The net spin moment per atom and volume per atom shown here for 10 crystals of two elements come from PBEsol calculations run in VASP 6.6.1.

```
crystal             net moment per atom (μB)  volume per atom (Å³)
GdPd3 (Cu3Au type)                      1.78                 16.91
CrPb2 (P6_222)                          1.36                 24.55
Co9Pd5 (P3m1)                           1.22                 12.09
ErMg (CsCl type)                        1.16                 27.28
MnO2 (Pa-3)                             1.00                  8.49
YCo3 (R-3m)                             0.82                 13.78
Co2B (Pnma)                             0.44                  8.47
VSe (Cmcm)                              0.00                 16.73
FeMo (Cmmm)                             0.00                 13.15
NdMg (P4/mmm)                           0.00                 28.72
```

GdPd3 and VSe have nearly the same volume per atom (16.91 Å³ and 16.73 Å³) but clearly different net spin moment per atom, 1.78 μB against 0.00 μB. Across the table, knowing the volume per atom of a crystal says little about its net spin moment per atom.